Calculated band gap and mean nearest-neighbour distance of sheets that contain oxygen

The table below lists the band gap and mean nearest-neighbour distance of 11 sheets that contain oxygen, calculated with r2SCAN in the unnamed code.

<table>
<tr><th>crystal</th><th>band gap (eV)</th><th>mean nearest-neighbour distance (Å)</th></tr>
<tr><td>CrBrO</td><td>1.4</td><td>2.1426</td></tr>
<tr><td>CrIO</td><td>0.9</td><td>2.2180</td></tr>
<tr><td>MgGe4SnO6</td><td>2.9</td><td>2.0054</td></tr>
<tr><td>Pb2SeSO6</td><td>4.1</td><td>1.7552</td></tr>
<tr><td>Mo4S3O5</td><td>1.1</td><td>2.1082</td></tr>
<tr><td>TaVMoO8</td><td>1.8</td><td>1.7527</td></tr>
<tr><td>CrClO</td><td>1.6</td><td>2.0938</td></tr>
<tr><td>TiClO</td><td>0.0</td><td>2.1362</td></tr>
<tr><td>MgGeSn2O4</td><td>2.8</td><td>2.0168</td></tr>
<tr><td>W4S3O5</td><td>1.5</td><td>2.1148</td></tr>
<tr><td>MgGe5O6</td><td>2.6</td><td>2.0015</td></tr>
</table>

Across the table, mean nearest-neighbour distance and band gap tend to move in opposite directions: where the mean nearest-neighbour distance is larger, the band gap is mostly smaller. One case against the tendency: MgGe4SnO6, with a larger mean nearest-neighbour distance than TaVMoO8 (2.0054 Å against 1.7527 Å), has a band gap of 2.9 eV, which is larger than the 1.8 eV of TaVMoO8. Among these crystals, the largest band gap belongs to Pb2SeSO6, at 4.1 eV, and the smallest to TiClO, at 0.0 eV. Split by whether they contain germanium, the crystals give mean values of band gap of 2.8 eV for the 3 that do and 1.6 eV for those that do not.